Using VASP 6.6.1 and PBEsol, we obtained the surface energy, ionisation energy and minimum direct gap of 16 films with (010) faces, listed in the table that follows.

| crystal | crystal structure | film | surface energy (J/m²) | ionisation energy (eV) | minimum direct gap (eV) |
|---|---|---|---|---|---|
| Cs2HfS3(010) | P2_1/m | 3.9 Å | 0.149 | 4.609 | 2.4 |
| Ga2In2Te5S(010) | Cm | 4.2 Å | 0.190 | 5.593 | 1.5 |
| BaAg2SnS4(010) | I222 | 10.7 Å | 0.274 | 5.330 | 1.2 |
| LiHC2O2(010) | P-1 | 4.7 Å | 0.285 | 6.164 | 2.9 |
| Sb4Te5Se(010) | C2/m | 8.5 Å | 0.394 | 4.767 | 0.7 |
| AlGaS3(010) | Cc | 6.4 Å | 0.442 | 6.017 | 2.2 |
| Mg4TeSe3(010) | Cm | 10.7 Å | 0.447 | 5.956 | 2.4 |
| SrCaCd4Sb4(010) | C2/m | 9.4 Å | 0.533 | 4.050 | 0.7 |
| TaNbO5(010) | Cm | 7.7 Å | 0.687 | 6.495 | 2.9 |
| NaLiY2Se4(010) | C2/m | 8.1 Å | 0.759 | 4.996 | 2.0 |
| In2Ag3BiO6(010) | C2/m | 10.2 Å | 0.817 | 5.149 | 1.7 |
| Al3GaP4(010) | Cm | 7.7 Å | 0.860 | 5.796 | 1.8 |
| Zn3CdO4(010) | Cm | 5.0 Å | 0.948 | 5.940 | 1.3 |
| Zn2SiO4(010) | Pbam | 14.1 Å | 1.014 | 5.683 | 1.9 |
| SnSiO4(010) | Cmmm | 12.9 Å | 1.242 | 7.317 | 1.6 |
| ScAlN2(010) | C2/m | 7.6 Å | 2.940 | 3.858 | 0.8 |

The surface energy ranges from 0.149 J/m² for Cs2HfS3(010) to 2.940 J/m² for ScAlN2(010). Knowing the surface energy of a crystal in this set says little about its minimum direct gap. Averaged over the 3 crystals that contain aluminium, the surface energy is 1.414 J/m². For the remaining crystals it is 0.595 J/m².